Calculations with MACE-MPA-0 in MACE 0.3.16 have given us the surface energy and mean nearest-neighbour distance of 7 films with (110) faces, which are set out in the table below.

```
crystal      crystal structure    film  surface energy (J/m²)  mean nearest-neighbour distance (Å)
FeNi(110)               P4/mmm   5.2 Å                  2.386                                2.485
Pt(110)                    fcc   9.8 Å                  2.059                                2.721
Nb(110)                    bcc  11.7 Å                  2.055                                2.873
CoCu3(110)              P4/mmm   7.0 Å                  1.596                                2.460
NiGe(110)                 Pnma   4.3 Å                  1.258                                2.389
AlP(110)           zinc blende   7.7 Å                  0.828                                2.333
CeHfN2(110)             P4/mmm   9.5 Å                  0.765                                2.287
```

On the whole, crystals with a higher surface energy also tend to have a larger mean nearest-neighbour distance, although the trend is not without exceptions. This tendency does not hold everywhere. FeNi(110) has a higher surface energy than Nb(110) (2.386 J/m² against 2.055 J/m²), yet its mean nearest-neighbour distance of 2.485 Å is smaller than the 2.873 Å of Nb(110). Among these crystals, Nb(110) has the largest mean nearest-neighbour distance, at 2.873 Å, while CeHfN2(110) has the smallest, at 2.287 Å.